### Maximum zone-centre phonon frequency without LO shift, minimum optical phonon frequency, density and volume per atom of crystals that contain oxygen

Here are 7 crystals that contain oxygen, each with its maximum zone-centre phonon frequency without LO shift, minimum optical phonon frequency, density and volume per atom. The numbers come from calculations with PBE, run in CP2K 2026.2.

| crystal | structure | max. phonon at Γ, no LO shift (cm⁻¹) | min. optical phonon at Γ (cm⁻¹) | density (g/cm³) | volume per atom (Å³) |
|---|---|---|---|---|---|
| TiO2 | I4_1/amd | 606.1 | 108.3 | 3.78 | 11.7 |
| ScInSi2O7 | C2 | 1080.9 | 118.2 | 4.08 | 12.1 |
| SiPbO4 | I-4 | 862.8 | 115.2 | 4.34 | 19.1 |
| TiSi2SnO8 | Pmmm | 856.0 | -140.2 | 4.88 | 9.9 |
| TiZn2GeO6 | R3 | 712.0 | 99.5 | 5.59 | 10.3 |
| ZrSeO | half-Heusler | 260.4 | -127.5 | 5.73 | 18.0 |
| Sr2TiPbO6 | P4/mmm | 724.9 | -284.4 | 6.16 | 14.2 |

The volume per atom is largest for SiPbO4 (19.1 Å³) and smallest for TiSi2SnO8 (9.9 Å³). For this set of crystals, the minimum optical phonon frequency does not track the volume per atom. Among the crystals, 4 contain titanium. Their mean volume per atom is 11.5 Å³, compared with 16.4 Å³ for the others.

In the table, a negative frequency stands for an imaginary one. An imaginary frequency means the structure is not stable in this form.